We calculated the minimum direct gaps of 8 crystals of space group I-4m2 with HSEsol, running the calculations in VASP. The table gathers the results. The geometry of each crystal comes from an earlier relaxation with PBE, a separate method. The mean atomic mass in the table is not a result of the calculations. It follows directly from the chemical formula.

```
crystal    minimum direct gap (eV)  mean atomic mass (u)
GeO2                           5.5                 34.88
ZrGeO4                         4.8                 37.98
HfTiSi2O8                      4.2                 34.21
AlGa4P5                        2.2                 46.07
ZnCd2S3                        2.2                 64.40
Zn4CdSe5                       1.9                 76.88
Y2ScInN4                       1.8                 49.20
Ga3As2P                        1.4                 65.00
```

Of all the crystals listed, GeO2 has the largest minimum direct gap and Ga3As2P the smallest minimum direct gap, with 5.5 eV and 1.4 eV. Sort the rows by mean atomic mass and the minimum direct gap mostly drops as you go, so a higher mean atomic mass usually means a smaller minimum direct gap. GeO2 and HfTiSi2O8 run against this tendency. GeO2 has the higher mean atomic mass of the two (34.88 u and 34.21 u), while its minimum direct gap is larger (5.5 eV and 4.2 eV). The 3 crystals that contain oxygen have a mean minimum direct gap of 4.8 eV. For the others the mean is 1.9 eV.